Here we collect 12 point defects in crystals that contain arsenic and their outward shift of the neighbours and maximum shift of a host atom. Every value was calculated with PBE, using VASP 6.6.1.

```
crystal      crystal structure                                                                                                 defect  mean outward shift of neighbours (Å)  max. shift of a host atom (Å)
Ga2InAs3                  P3m1                                                      As-on-Ga antisite (site 2 of 2), cell of 24 atoms                                  0.08                          0.107
Al2Ga2AsN3                P3m1                                                                    Al-on-As antisite, cell of 32 atoms                                 -0.04                          0.203
GaInAsP                   P3m1                                                                    As-on-In antisite, cell of 36 atoms                                 -0.02                          0.071
Al5As4P                    R3m                                                      As-on-Al antisite (site 3 of 5), cell of 40 atoms                                  0.14                          0.182
In5Sb3As2                  R3m                                                             As vacancy (site 2 of 2), cell of 29 atoms                                 -0.15                          0.603
Al4Ga4As3P5                 Cm                                                       P-on-Al antisite (site 4 of 4), cell of 32 atoms                                  0.01                          0.064
In3SbAsP                    Pm                                                       P-on-In antisite (site 1 of 6), cell of 24 atoms                                 -0.11                          0.151
Al2GaAs2P                 P3m1  Al-on-As antisite (next to 3 Al and 1 Ga), +1.5% biaxial strain in the (0001) plane, cell of 24 atoms                                  0.08                          0.106
Mg2AsI                     R3m                                                                           As vacancy, cell of 27 atoms                                 -0.09                          0.968
RuOsAs4                   P2/m                                             As vacancy (next to 1 As, 2 Os and 1 Ru), cell of 23 atoms                                  0.17                          0.295
AlGa3Sb2As2               Pmm2                                                      As-on-Ga antisite (site 3 of 3), cell of 32 atoms                                  0.10                          0.142
Ta2Nb2AsP3                  Cm                                                       As-on-P antisite (site 2 of 3), cell of 24 atoms                                  0.04                          0.049
```

Sorting by outward shift of the neighbours does not bring the maximum shift of a host atom into any recognisable order. If we split the table, the 6 crystals that contain phosphorus average 0.104 Å in maximum shift of a host atom, and the remaining ones 0.386 Å.